Crystals that contain nitrogen: band gaps

For 7 crystals that contain nitrogen, band gaps were calculated with VASP at the r2SCAN level, and the results are collected below. These results rest on structures relaxed earlier with PBEsol. Unlike the other columns, the mean atomic mass comes from the formula and not from the calculations.

| crystal | band gap (eV) | mean atomic mass (u) |
|---|---|---|
| ZrMoN2 (Pmma) | 0.0 | 54 |
| NbMoN2 (R-3m) | 0.0 | 54 |
| HfCrN2 (P3m1) | 0.0 | 65 |
| Zr3N4 (Fd-3m) | 0.9 | 47 |
| ScInN2 (P-3m1) | 1.1 | 47 |
| GaInB2N4 (I-4) | 3.2 | 33 |
| Si3N4 (I-43d) | 4.7 | 20 |

As a rule, a larger band gap goes along with a lower mean atomic mass in this table.